The density, formation energy, minimum optical phonon frequency and shear modulus of crystals of space group Cmmm

Listed below are 7 crystals of space group Cmmm with their density, formation energy, minimum optical phonon frequency and shear modulus, each worked out in the unnamed plane-wave code with PBEsol.

\begin{tabular}{lrrrr}
\hline
crystal & density (g/cm³) & formation energy (eV/atom) & min. optical phonon at Γ (cm⁻¹) & shear modulus (GPa) \\
\hline
GaIn3 & 7.265 & 0.0181 & 31.87 & 4.71 \\
Ta5Mo & 16.082 & -0.0547 & 93.83 & 67.83 \\
TiNbMo2 & 8.714 & -0.0820 & 93.86 & 68.44 \\
TaNb3O8 & 6.973 & -2.6150 & 102.88 & 97.88 \\
W2Si3Ge & 10.567 & -0.3255 & 121.17 & 187.27 \\
SnSiO4 & 5.877 & -2.1304 & 135.73 & 128.75 \\
HfTi2N & 8.270 & -1.1107 & 151.37 & 97.53 \\
\hline
\end{tabular}

The formation energy and the shear modulus mostly pull in opposite directions here: a higher formation energy usually comes with a lower shear modulus. Not all crystals follow this pattern. The formation energy is higher for W2Si3Ge (-0.3255 eV/atom) than for TaNb3O8 (-2.6150 eV/atom), whereas the shear modulus of W2Si3Ge (187.27 GPa) is higher than that of TaNb3O8 (97.88 GPa). The shear modulus ranges from 4.71 GPa for GaIn3 up to 187.27 GPa for W2Si3Ge.